### Longitudinal speed of sound, transverse speed of sound, elastic constant C12 and estimated Vickers hardness of crystals that contain nitrogen

The table below lists the longitudinal speed of sound, transverse speed of sound, elastic constant C12 and estimated Vickers hardness of 16 crystals that contain nitrogen, calculated with r2SCAN in VASP 6.6.1.

```
crystal	structure	longitudinal speed of sound (km/s)	transverse speed of sound (km/s)	C12 (GPa)	estimated Vickers hardness (GPa)
BN	zinc blende	16.31	10.750	177	60.97
AlBN2	P3m1	11.72	6.642	177	22.15
AlB2PN2	P3m1	11.29	6.624	172	20.94
GaB2PN2	P3m1	9.28	5.207	194	17.44
GaAlN2	P3m1	8.79	5.062	137	18.35
Al3As2N	I-4m2	6.79	3.842	51	8.53
Al4GaAs3N2	I-4m2	6.72	3.788	56	9.02
Ga2InN3	P3m1	6.60	3.585	107	12.43
AlIn2N3	I-4m2	6.54	3.478	63	11.03
GaIn2N3	P3m1	5.99	3.127	103	9.80
GaIn5N6	P31m	5.86	3.064	113	9.61
In4PN3	P-43m	5.29	2.696	95	6.79
In6AsN5	P31m	5.24	2.696	90	7.32
In4AsN3	P-43m	5.00	2.516	90	6.22
In3As2N	I-4m2	4.41	2.286	40	4.73
AlIn3Sb3N	P3m1	3.66	1.673	50	2.31
```

Start with the extremes: the longitudinal speed of sound is highest for BN, at 16.31 km/s, and lowest for AlIn3Sb3N, at 3.66 km/s.